## Shear modulus, bulk modulus and mean nearest-neighbour distance across crystals of space group R-3m

The table below lists the shear modulus, bulk modulus and mean nearest-neighbour distance of 12 crystals of space group R-3m, all calculated with PBEsol in VASP.

```json
[
  {"crystal": "NbV2B6", "shear modulus (GPa)": 234.0, "bulk modulus (GPa)": 297, "mean nearest-neighbour distance (Å)": 1.93},
  {"crystal": "MgHf2B6", "shear modulus (GPa)": 212.2, "bulk modulus (GPa)": 226, "mean nearest-neighbour distance (Å)": 2.02},
  {"crystal": "SrZrN2", "shear modulus (GPa)": 116.8, "bulk modulus (GPa)": 163, "mean nearest-neighbour distance (Å)": 2.35},
  {"crystal": "Y2Ni3S2", "shear modulus (GPa)": 42.9, "bulk modulus (GPa)": 93, "mean nearest-neighbour distance (Å)": 2.35},
  {"crystal": "NiRuSi4", "shear modulus (GPa)": 40.7, "bulk modulus (GPa)": 166, "mean nearest-neighbour distance (Å)": 2.35},
  {"crystal": "YAgO2", "shear modulus (GPa)": 30.9, "bulk modulus (GPa)": 117, "mean nearest-neighbour distance (Å)": 2.09},
  {"crystal": "AuIrTe2", "shear modulus (GPa)": 24.7, "bulk modulus (GPa)": 90, "mean nearest-neighbour distance (Å)": 2.59},
  {"crystal": "Ga2TeS", "shear modulus (GPa)": 21.3, "bulk modulus (GPa)": 65, "mean nearest-neighbour distance (Å)": 2.71},
  {"crystal": "AlAgSe2", "shear modulus (GPa)": 14.9, "bulk modulus (GPa)": 62, "mean nearest-neighbour distance (Å)": 2.47},
  {"crystal": "Cs2Cd2Br3Cl3", "shear modulus (GPa)": 14.9, "bulk modulus (GPa)": 32, "mean nearest-neighbour distance (Å)": 2.88},
  {"crystal": "Cs2HF", "shear modulus (GPa)": 9.1, "bulk modulus (GPa)": 17, "mean nearest-neighbour distance (Å)": 3.02},
  {"crystal": "NaP3", "shear modulus (GPa)": 1.7, "bulk modulus (GPa)": 13, "mean nearest-neighbour distance (Å)": 2.23}
]
```

Broadly, the crystals with a higher bulk modulus are the ones with a higher shear modulus, though there are exceptions. NiRuSi4 and SrZrN2 go against it. The bulk modulus of NiRuSi4 is higher than that of SrZrN2 (166 GPa and 163 GPa), but the shear modulus of NiRuSi4 is lower: 40.7 GPa compared with 116.8 GPa. NbV2B6 has the highest bulk modulus in the table (297 GPa), and NaP3 has the lowest bulk modulus (13 GPa).